Below are calculated maximum zone-centre phonon frequency without LO shift and volume per atom for 13 crystals of four elements. Method: PET-OMat-S, program: UPET 0.3.1.

| crystal | max. phonon at Γ, no LO shift (cm⁻¹) | volume per atom (Å³) |
|---|---|---|
| GaB3As2N2 (R3m) | 925.80 | 11.5 |
| La2MnFeO6 (R-3) | 565.36 | 12.4 |
| BaHfV2O7 (Imma) | 954.69 | 12.6 |
| FeCoCuPd (Pmmm) | 252.32 | 12.6 |
| Ce2Pt3Ru3B4 (P6/mmm) | 657.54 | 13.9 |
| CoIrRuSi6 (Imm2) | 432.40 | 14.3 |
| Sr2ZrPbO6 (P4/mmm) | 741.72 | 15.1 |
| Mn2CoAuSb2 (R3m) | 239.81 | 19.2 |
| CoNiPI (P3m1) | 398.26 | 20.2 |
| GaIn2As2P (Immm) | 206.00 | 21.6 |
| AlInTlAs3 (Cm) | 320.73 | 28.1 |
| Zn2Pb3Se2S3 (Cm) | 312.25 | 28.1 |
| CdPb2Te2Se (P-3m1) | 129.35 | 31.3 |

As a rule, though with exceptions, the maximum zone-centre phonon frequency without LO shift is lower where the volume per atom is larger. This does not hold for Sr2ZrPbO6 and FeCoCuPd, though: the volume per atom of Sr2ZrPbO6 is larger (15.1 Å³ compared with 12.6 Å³), yet its maximum zone-centre phonon frequency without LO shift is higher than that of FeCoCuPd (741.72 cm⁻¹ compared with 252.32 cm⁻¹). The same thing happens with AlInTlAs3 and Mn2CoAuSb2. With 28.1 Å³, AlInTlAs3 has the larger volume per atom (against 19.2 Å³ for Mn2CoAuSb2), but its maximum zone-centre phonon frequency without LO shift is higher: 320.73 cm⁻¹ against 239.81 cm⁻¹. The volume per atom hardly differs between La2MnFeO6 (12.4 Å³) and BaHfV2O7 (12.6 Å³), yet the maximum zone-centre phonon frequency without LO shift does: 565.36 cm⁻¹ against 954.69 cm⁻¹.